**Crystals that contain fluorine: calculated maximum atomic spin moment and band gap**

The table below lists the maximum atomic spin moment and band gap of 13 crystals that contain fluorine, calculated with revPBE in GPAW 26.7.0. The crystal structures used here had been relaxed beforehand with PBEsol. The mean atomic mass is not a calculated result. It follows directly from the chemical formula.

```
crystal           mean atomic mass (u)  max. spin moment of an atom (μB)  band gap (eV)
MnF2 (rutile)                       31                             4.440            2.3
MnNiF4 (Cmmm)                       32                             4.370            0.7
Cs2MnH5F (I4mm)                     38                             2.880            2.0
Cs2MnHF5 (I4mm)                     46                             2.798            2.8
Cs2MnH3F3 (Fmm2)                    42                             2.766            1.8
Cs2MnF6 (Fm-3m)                     48                             2.700            2.7
LiVF4 (I4_1md)                      22                             1.838            0.0
NiF2 (rutile)                       32                             1.650            1.4
TiF2 (fluorite)                     29                             1.513            0.6
ZnCu3F8 (Cmmm)                      34                             0.751            0.0
Na2CuF4 (P2_1/c)                    27                             0.717            1.1
LiCu2F5 (Cmcm)                      29                             0.710            0.0
Cu2F3 (R-3c)                        37                             0.419            0.0
```

Where the band gap is larger, the maximum atomic spin moment is usually larger too. The trend has exceptions. Cs2MnF6 has a larger band gap than MnNiF4 (2.7 eV against 0.7 eV), yet its maximum atomic spin moment, 2.700 μB, is smaller than that of MnNiF4, 4.370 μB. For the other crystals the mean maximum atomic spin moment is 1.085 μB, whereas the 6 crystals that contain manganese average 3.326 μB. MnF2 has the largest maximum atomic spin moment in the set, at 4.440 μB, while the smallest maximum atomic spin moment belongs to Cu2F3, at 0.419 μB. Band gaps calculated with revPBE are usually smaller than measured ones.